# Calculated effective electron mass and minimum direct gap: crystals that contain chlorine

The table lists effective electron mass and minimum direct gap for 6 crystals that contain chlorine. All values were calculated with optB88-vdW in VASP. These calculations start from structures relaxed with PBE+D3(BJ).

```
crystal,structure,electron mass (mₑ),minimum direct gap (eV)
CuBiCl4,C2/m,0.7,0.692
NbBr2Cl2,Cm,1.7,0.913
AgBiCl4,C2/m,0.8,1.625
AlCuCl4,P2/m,0.5,1.874
MgB2Cl8,P-3m1,0.7,3.543
AlCl3,C2/m,1.0,5.157
```

Of the crystals in the table, NbBr2Cl2 has the largest effective electron mass, at 1.7 mₑ. The smallest effective electron mass belongs to AlCuCl4, at 0.5 mₑ. Across this table, knowing the minimum direct gap of a crystal says little about its effective electron mass.